### Computed lattice parameter a, density of states near the Fermi level, minimum optical phonon frequency and maximum zone-centre phonon frequency without LO shift for crystals with the fluorite structure

The table lists the lattice parameter a, density of states near the Fermi level, minimum optical phonon frequency and maximum zone-centre phonon frequency without LO shift of 6 crystals with the fluorite structure, calculated with r2SCAN in VASP.

| crystal | a (Å) | DOS within 0.2 eV of the Fermi level (states/eV per atom) | min. optical phonon at Γ (cm⁻¹) | max. phonon at Γ, no LO shift (cm⁻¹) |
|---|---|---|---|---|
| VH2 | 4.191 | 0.45 | 1153.08 | 1392.6 |
| ErH2 | 5.159 | 2.18 | 922.56 | 1157.0 |
| NiSi2 | 5.382 | 0.27 | 318.97 | 333.0 |
| PtSi2 | 5.766 | 0.26 | 256.79 | 302.1 |
| PdSi2 | 5.771 | 0.28 | 248.17 | 263.6 |
| NiGe2 | 5.681 | 0.34 | 180.81 | 203.9 |

A larger lattice parameter a mostly goes with a lower density of states near the Fermi level, though not in every case. Compared with VH2, ErH2 has a larger lattice parameter a (5.159 Å versus 4.191 Å) and yet a higher density of states near the Fermi level (2.18 states/eV per atom versus 0.45 states/eV per atom). The 3 crystals that contain silicon have a mean density of states near the Fermi level of 0.27 states/eV per atom, the others one of 0.99 states/eV per atom. ErH2 has the highest density of states near the Fermi level (2.18 states/eV per atom) and PtSi2 the lowest density of states near the Fermi level (0.26 states/eV per atom).